For 10 crystals that contain phosphorus, the table gives the shear modulus, band gap and transverse speed of sound, all calculated in the unnamed code at the PBE level.

| crystal | shear modulus (GPa) | band gap (eV) | transverse speed of sound (km/s) |
|---|---|---|---|
| AlP (wurtzite) | 45 | 1.96 | 4.441 |
| Ge3Sn3P8 (R-3m) | 11 | 0.00 | 1.574 |
| Sn4As3P (Pm-3m) | 35 | 0.00 | 2.333 |
| Al2Ga3As4P (R3m) | 42 | 0.73 | 3.134 |
| CaMgZr2P4 (P4/mmm) | 56 | 0.00 | 3.780 |
| In6SbAs3P2 (Cm) | 25 | 0.00 | 2.199 |
| AgPO3 (Fd-3m) | 83 | 0.28 | 3.658 |
| AlInP2 (Cm) | 38 | 1.55 | 3.261 |
| Ga7Sb3P4 (R3) | 40 | 0.60 | 2.894 |
| InPO4 (Cmmm) | 90 | 0.78 | 3.999 |

The mean band gap is 1.41 eV across the 3 crystals that contain aluminium, compared with 0.24 eV across the others. In most cases, the crystals with a larger band gap also show a higher transverse speed of sound. Not every pair fits. The band gap of Ga7Sb3P4 is larger than that of CaMgZr2P4 (0.60 eV against 0.00 eV), and still the transverse speed of sound of Ga7Sb3P4 is lower (2.894 km/s against 3.780 km/s).